This table collects 8 point defects in crystals that contain chromium together with their gap between filled and empty levels, maximum shift of a host atom and outward shift of the neighbours. The values come from calculations with r2SCAN, run in the unnamed plane-wave code.

| crystal | crystal structure | defect | gap between filled and empty levels (eV) | max. shift of a host atom (Å) | mean outward shift of neighbours (Å) |
|---|---|---|---|---|---|
| CrAl3Cd2S8 | R-3m | S vacancy (next to 3 Al and 1 Cd), cell of 27 atoms | 0.85 | 1.058 | -0.22 |
| LiCr3O8 | Pnnm | O vacancy (site 1 of 3), cell of 47 atoms | 0.39 | 0.548 | 0.18 |
| CrFeO3 | R-3 | Cr vacancy, cell of 39 atoms | 0.26 | 0.212 | 0.17 |
| Sr2CrClO4 | Pbcm | O vacancy (site 2 of 2), cell of 31 atoms | 0.18 | 0.183 | 0.12 |
| CrCuS2 | R3m | Cu-on-Cr antisite, cell of 28 atoms | 0.00 | 0.163 | 0.02 |
| KCrO2 | C2/m | K vacancy, cell of 31 atoms | 0.00 | 0.151 | 0.04 |
| Cr2CdS4 | spinel | Cr vacancy, cell of 27 atoms | 0.00 | 0.162 | 0.13 |
| MgMnCr4Se8 | F-43m | Cr vacancy, cell of 27 atoms | 0.00 | 0.122 | 0.09 |

There is a tendency here: a larger gap between filled and empty levels usually goes along with a larger maximum shift of a host atom.